Transverse speed of sound, Young's modulus and longitudinal speed of sound of crystals that contain nitrogen

This table covers 6 crystals that contain nitrogen. Its columns give the transverse speed of sound, Young's modulus and longitudinal speed of sound. The numbers come from PBE+D4 calculations run in CP2K.

```
crystal,structure,transverse speed of sound (km/s),Young's modulus (GPa),longitudinal speed of sound (km/s)
In2PN,Pmc2_1,2.535,94.98,4.9
InN,rock salt,3.507,254.82,6.1
GaInN2,P3m1,3.274,179.20,6.1
InBPN,P3m1,3.842,190.39,6.7
InN,zinc blende,2.756,135.01,5.4
Al2PN,Pmc2_1,4.909,172.41,8.8
```

Now compare the transverse speed of sound with the longitudinal speed of sound. Crystals with a higher transverse speed of sound mostly have a higher longitudinal speed of sound as well. This is a tendency, not a strict rule.